Point defects in crystals that contain selenium: gap between filled and empty levels, maximum atomic spin moment and change in volume per atom

For 13 point defects in crystals that contain selenium, the table gives the gap between filled and empty levels, maximum atomic spin moment and change in volume per atom as calculated in the unnamed plane-wave code at the HSE06 level.

```json
[
  {"crystal": "Bi2SeO2", "crystal structure": "I4/mmm", "defect": "Gd-doped, cell of 25 atoms", "gap between filled and empty levels (eV)": 1.54, "max. spin moment of an atom (μB)": 7.0, "change in volume (%)": -0.15},
  {"crystal": "PbSe", "crystal structure": "rock salt", "defect": "V-doped, cell of 32 atoms", "gap between filled and empty levels (eV)": 0.62, "max. spin moment of an atom (μB)": 2.8, "change in volume (%)": -1.70},
  {"crystal": "Cu2ZnSnSe4", "crystal structure": "I-42m", "defect": "Nb-doped, cell of 40 atoms", "gap between filled and empty levels (eV)": 0.76, "max. spin moment of an atom (μB)": 0.7, "change in volume (%)": -0.34},
  {"crystal": "Mg2ZnSe2S", "crystal structure": "Cmc2_1", "defect": "Cu-doped, cell of 48 atoms", "gap between filled and empty levels (eV)": 1.11, "max. spin moment of an atom (μB)": 0.5, "change in volume (%)": -0.17},
  {"crystal": "BaAl2Se2S2", "crystal structure": "Cccm", "defect": "6.25% As", "gap between filled and empty levels (eV)": 1.40, "max. spin moment of an atom (μB)": 0.4, "change in volume (%)": 0.12},
  {"crystal": "BaSc2Se4O12", "crystal structure": "P-1", "defect": "Bi-doped, cell of 38 atoms", "gap between filled and empty levels (eV)": 1.24, "max. spin moment of an atom (μB)": 0.4, "change in volume (%)": 1.22},
  {"crystal": "Zn4CdTe4Se", "crystal structure": "Imm2", "defect": "Sb-doped, cell of 50 atoms", "gap between filled and empty levels (eV)": 0.96, "max. spin moment of an atom (μB)": 0.3, "change in volume (%)": 0.94},
  {"crystal": "GaAgSe2", "crystal structure": "I-42d", "defect": "P-doped, cell of 32 atoms", "gap between filled and empty levels (eV)": 0.60, "max. spin moment of an atom (μB)": 0.3, "change in volume (%)": -0.98},
  {"crystal": "ZnAg2GeSe4", "crystal structure": "I-4", "defect": "As-doped, cell of 32 atoms", "gap between filled and empty levels (eV)": 0.73, "max. spin moment of an atom (μB)": 0.3, "change in volume (%)": -0.16},
  {"crystal": "MgSe", "crystal structure": "wurtzite", "defect": "Ga-doped, cell of 48 atoms", "gap between filled and empty levels (eV)": 0.51, "max. spin moment of an atom (μB)": 0.3, "change in volume (%)": 0.36},
  {"crystal": "BeAg2SnSe4", "crystal structure": "I-4", "defect": "Bi-doped, cell of 32 atoms", "gap between filled and empty levels (eV)": 0.62, "max. spin moment of an atom (μB)": 0.2, "change in volume (%)": 1.82},
  {"crystal": "BeSe", "crystal structure": "zinc blende", "defect": "Au-doped, cell of 54 atoms", "gap between filled and empty levels (eV)": 0.00, "max. spin moment of an atom (μB)": 0.2, "change in volume (%)": 1.74},
  {"crystal": "ZnCu2SiSe4", "crystal structure": "Pmn2_1", "defect": "Sb-doped, cell of 32 atoms", "gap between filled and empty levels (eV)": 0.38, "max. spin moment of an atom (μB)": 0.1, "change in volume (%)": 2.92}
]
```

Of all entries, Sb-doped ZnCu2SiSe4 has the largest change in volume per atom (2.92 %) and V-doped PbSe the smallest change in volume per atom (-1.70 %). There is a tendency for the maximum atomic spin moment to be smaller when the change in volume per atom is larger. Gd-doped Bi2SeO2 and P-doped GaAgSe2 go against this tendency. Gd-doped Bi2SeO2 has the larger change in volume per atom (-0.15 % against -0.98 %), yet its maximum atomic spin moment is larger: 7.0 μB against 0.3 μB. Bi-doped BaSc2Se4O12 is another exception: it has the larger change in volume per atom (1.22 % against -0.16 % for As-doped ZnAg2GeSe4), yet its maximum atomic spin moment is larger (0.4 μB against 0.3 μB).